Density and volume per atom of crystals that contain gold

The following table contains calculated values: the density and volume per atom of 18 crystals that contain gold, obtained with LDA in SIESTA. The mean atomic mass is not a result of the calculations. It follows directly from the chemical formula.

| crystal | density (g/cm³) | volume per atom (Å³) | mean atomic mass (u) |
|---|---|---|---|
| Cs3AuGe4 (Pmmn) | 5.5 | 33.292 | 111 |
| InAuSe2 (P-4m2) | 7.2 | 27.119 | 117 |
| Au2GeTe3 (Imm2) | 7.8 | 30.106 | 142 |
| ScAuSi (half-Heusler) | 8.0 | 18.663 | 90 |
| AuBr (zinc blende) | 8.2 | 27.875 | 138 |
| SrCu3AuSb2 (R3m) | 9.0 | 19.010 | 103 |
| GaAuO2 (R3m) | 9.6 | 12.850 | 75 |
| InAu3Se2 (Pmmm) | 9.9 | 24.035 | 144 |
| In2NiAu (P2/m) | 10.6 | 18.948 | 121 |
| ScAlAu2 (Heusler) | 11.6 | 16.743 | 116 |
| AgAu2Sn (P-6m2) | 12.4 | 20.782 | 155 |
| AuPd3 (Cmmm) | 14.5 | 14.762 | 129 |
| AuRh3 (Cu3Au type) | 14.9 | 14.071 | 126 |
| AuPd (P4/mmm) | 16.5 | 15.266 | 152 |
| Ag2Au3Pt (P4mm) | 17.1 | 16.184 | 167 |
| AgAu3 (Cu3Au type) | 17.5 | 16.610 | 175 |
| AuPt (P4/mmm) | 20.8 | 15.620 | 196 |
| AuPt7 (Fm-3m) | 21.8 | 14.887 | 195 |

Cs3AuGe4 shows the largest volume per atom in the table (33.292 Å³), while the smallest belongs to GaAuO2 (12.850 Å³). On the whole, the crystals with the higher density are those with the smaller volume per atom. Not every pair follows this pattern. For AgAu3 the density is 17.5 g/cm³ and for GaAuO2 it is 9.6 g/cm³, so AgAu3 has the higher density, yet the volume per atom of AgAu3, 16.610 Å³, is larger than the 12.850 Å³ of GaAuO2. The mean atomic mass of AgAu3 is 175 u, whereas that of GaAuO2 is 75 u. This difference outweighs the larger volume per atom of AgAu3 and makes it the denser crystal.